We calculated the effective hole mass and effective electron mass of 8 crystals of space group Pm. The method was SCAN. The calculations ran in VASP 6.6.1.

| crystal | hole mass (mₑ) | electron mass (mₑ) |
|---|---|---|
| Cd4TeSe2S | 0.24 | 0.09 |
| Al4SbAs2P | 0.26 | 0.29 |
| Mg2BeCd2HgTe6 | 0.26 | 0.13 |
| Mg2BeCd2HgSe6 | 0.36 | 0.15 |
| Al3Ga2In3N8 | 0.52 | 0.19 |
| Mg2BeCd2HgS6 | 0.53 | 0.23 |
| Y3Al3Ga2N8 | 1.49 | 0.26 |
| Ge2SeSO6 | 1.71 | 0.74 |

The effective electron mass and the effective hole mass tend to rise together. There may be exceptions. An exception is Al4SbAs2P. Its effective electron mass of 0.29 mₑ is larger than the 0.19 mₑ of Al3Ga2In3N8. Its effective hole mass of 0.26 mₑ is smaller than the 0.52 mₑ of Al3Ga2In3N8. No crystal in the table has an effective hole mass above that of Ge2SeSO6, which is 1.71 mₑ. No crystal has one below that of Cd4TeSe2S, which is 0.24 mₑ. The series Mg2BeCd2HgS6 0.53 mₑ, Mg2BeCd2HgSe6 0.36 mₑ, Mg2BeCd2HgTe6 0.26 mₑ replaces one element by the next one down the group. Each step lowers the effective hole mass.